## Calculated linear thermal expansion coefficient at 300 K, mean nearest-neighbour distance and Grüneisen parameter of crystals of three elements

We list 8 crystals of three elements in the table below. Each row shows the linear thermal expansion coefficient at 300 K, mean nearest-neighbour distance and Grüneisen parameter of one crystal. These values were computed with PET-OMAD-S in UPET.

```
crystal            linear thermal expansion at 300 K (×10⁻⁶/K)  mean nearest-neighbour distance (Å)  Grüneisen parameter at 300 K
ScAl2In (P4/mmm)                                            17                                 2.97                           1.9
Sc2CuRu (P4/mmm)                                            11                                 2.76                           1.6
LiCo2Ge (Heusler)                                           11                                 2.39                           1.6
CaPb3Se4 (Pm-3m)                                            19                                 3.03                           1.8
Li4BrCl3 (Pm-3m)                                            39                                 2.58                           1.7
ZnSiO3 (R-3)                                                 8                                 1.82                           1.5
ZrTi3O8 (C222)                                               6                                 1.94                           1.2
ZrTi2C3 (I4/mmm)                                             6                                 2.13                           1.7
```

The table shows a tendency. The mean nearest-neighbour distance mostly grows with the Grüneisen parameter. ZrTi2C3 and Sc2CuRu form an exception. ZrTi2C3 has the larger Grüneisen parameter of the two, with 1.7 against 1.6. Its mean nearest-neighbour distance, however, is smaller, with 2.13 Å against 2.76 Å. The mean nearest-neighbour distance ranges from 1.82 Å for ZnSiO3 to 3.03 Å for CaPb3Se4.